### Films with (11-20) faces: density of states near the Fermi level and work function

Let's start with the table. It has 7 films with (11-20) faces, and the density of states near the Fermi level and work function for each come from calculations with PBEsol in the unnamed code.

| crystal | crystal structure | film | DOS within 0.2 eV of the Fermi level (states/eV per atom) | work function (eV) |
|---|---|---|---|---|
| AlCu(11-20) | WC type | 11.0 Å | 0.284 | 4.1 |
| Si3C(11-20) | R3m | 4.9 Å | 0.354 | 5.1 |
| Ta10B2C3S5(11-20) | – | 8 Å, B at the surface | 0.550 | 4.3 |
| In2Ni2Au(11-20) | P3m1 | 6.4 Å | 0.592 | 4.6 |
| TaC(11-20) | – | 11 Å, C at the surface | 0.609 | 4.1 |
| Zr2AlC(11-20) | P6_3/mmc | 6.6 Å | 0.680 | 3.0 |
| CrNi3(11-20) | P-6m2 | 3.7 Å | 1.637 | 4.6 |

For work function and density of states near the Fermi level, there's no clear pattern across the table. The density of states near the Fermi level spans from 0.284 states/eV per atom for AlCu(11-20) up to 1.637 states/eV per atom for CrNi3(11-20).